In this exercise we look at 7 crystals of three elements. Their band gap, net spin moment per atom, maximum zone-centre phonon frequency without LO shift and mean nearest-neighbour distance were calculated with PBE, using VASP, and are listed in the table.

\begin{tabular}{lrrrrr}
\hline
crystal & structure & band gap (eV) & net moment per atom (μB) & max. phonon at Γ, no LO shift (cm⁻¹) & mean nearest-neighbour distance (Å) \\
\hline
Co2NiPt & Pmmm & 0.00 & 1.162 & 238 & 2.4661 \\
NbVO4 & P-42\_1m & 0.00 & 0.333 & 724 & 1.9831 \\
HfV3O8 & P-4m2 & 0.00 & 0.250 & 726 & 1.9156 \\
HfCo3P2 & P6/mmm & 0.00 & 0.155 & 437 & 2.3484 \\
CdCoO2 & P4/mmm & 0.00 & 0.750 & 432 & 2.2532 \\
Mn2TeSe & P3m1 & 0.00 & 2.484 & 206 & 2.6110 \\
MnPtAs & half-Heusler & 0.00 & 1.339 & 194 & 2.6021 \\
\hline
\end{tabular}

A higher maximum zone-centre phonon frequency without LO shift mostly goes with a smaller mean nearest-neighbour distance in this table. Against this tendency, HfCo3P2 has a higher maximum zone-centre phonon frequency without LO shift than CdCoO2 (437 cm⁻¹ against 432 cm⁻¹) and still a larger mean nearest-neighbour distance (2.3484 Å against 2.2532 Å). The maximum zone-centre phonon frequency without LO shift ranges from 194 cm⁻¹ for MnPtAs to 726 cm⁻¹ for HfV3O8.